Table of band gap, electron affinity and ionisation energy for films with (11-20) faces

The calculations covered 13 films with (11-20) faces. They were done in CP2K 2026.2 with LDA. The table records the band gap, electron affinity and ionisation energy for each. We did not relax the structures here. That had been done earlier with PBE.

| crystal | crystal structure | film | band gap (eV) | electron affinity (eV) | ionisation energy (eV) |
|---|---|---|---|---|---|
| K4ZnP2(11-20) | R-3m | 5.7 Å | 0.6 | 1.8 | 2.332 |
| Al2CS(11-20) | R3m | 6.9 Å | 1.0 | 3.9 | 4.885 |
| GaAlN2(11-20) | R-3m | 8.9 Å | 0.4 | 4.6 | 5.014 |
| AlBSbAs(11-20) | R3m | 3.9 Å | 1.1 | 4.2 | 5.310 |
| ZnCd2Hg2Te5(11-20) | R3m | 4.6 Å | 1.8 | 3.7 | 5.488 |
| ZnCdSe2(11-20) | R3m | 16.8 Å | 1.0 | 4.7 | 5.725 |
| ScZnInO4(11-20) | R3m | 5.2 Å | 1.5 | 4.2 | 5.758 |
| Al2AsP(11-20) | P3m1 | 4.0 Å | 2.1 | 3.9 | 5.925 |
| ZnCd2SeS2(11-20) | P3m1 | 6.2 Å | 1.7 | 4.3 | 5.969 |
| MgZnSe2(11-20) | R3m | 16.6 Å | 1.7 | 4.3 | 5.984 |
| MgZnO2(11-20) | P3m1 | 9.9 Å | 1.9 | 4.2 | 6.084 |
| ZnS(11-20) | R3m | 3.8 Å | 3.0 | 3.3 | 6.259 |
| Zn3CdO4(11-20) | P3m1 | 5.0 Å | 1.3 | 5.1 | 6.322 |

Band gap and ionisation energy tended to rise together. A larger band gap usually came with a higher ionisation energy. An exception appeared with Al2AsP(11-20). Its band gap of 2.1 eV exceeded the 1.3 eV of Zn3CdO4(11-20). Its ionisation energy of 5.925 eV was nonetheless lower than that of Zn3CdO4(11-20), which was 6.322 eV. The band gap was largest for ZnS(11-20) (3.0 eV) and smallest for GaAlN2(11-20) (0.4 eV).